## Calculated distance to the site's neighbours, change in volume per atom, maximum atomic spin moment and gap between filled and empty levels of point defects in crystals that contain oxygen

We calculated the distance to the site's neighbours, change in volume per atom, maximum atomic spin moment and gap between filled and empty levels of 7 point defects in crystals that contain oxygen. The calculations used PW91 and were run in SIESTA.

| crystal | crystal structure | defect | mean distance to neighbours (Å) | change in volume (%) | max. spin moment of an atom (μB) | gap between filled and empty levels (eV) |
|---|---|---|---|---|---|---|
| Zn2SiO4 | I-42d | In-doped, cell of 28 atoms | 2.0707 | 5.33 | 0.16 | 0.00 |
| ZrTiPb2O6 | Amm2 | 16.7% N | 2.1620 | 2.31 | 0.68 | 0.00 |
| ScNbPb2O6 | Amm2 | 8.33% N | 2.2443 | 0.77 | 0.74 | 0.00 |
| Cd2As2O7 | C2/m | N-doped, cell of 33 atoms | 1.8142 | 0.15 | 0.69 | 0.53 |
| PdSeO4 | C2/c | 16.7% Ag | 2.1992 | -0.22 | 0.33 | 0.23 |
| NaRhO2 | R-3m | 25% Mg, −3% biaxial strain in the (0001) plane | 2.1557 | -2.39 | 0.77 | 0.33 |
| ZrHf2TiO8 | Pmm2 | N-doped, cell of 24 atoms | 1.9682 | 0.69 | 0.72 | 0.68 |

The gap between filled and empty levels and the distance to the site's neighbours tend to move in opposite directions. A larger gap between filled and empty levels usually comes with a smaller distance to the site's neighbours. An exception to the trend: PdSeO4 with 16.7% Ag has a larger gap between filled and empty levels than In-doped Zn2SiO4 (0.23 eV against 0.00 eV), but a larger distance to the site's neighbours (2.1992 Å against 2.0707 Å).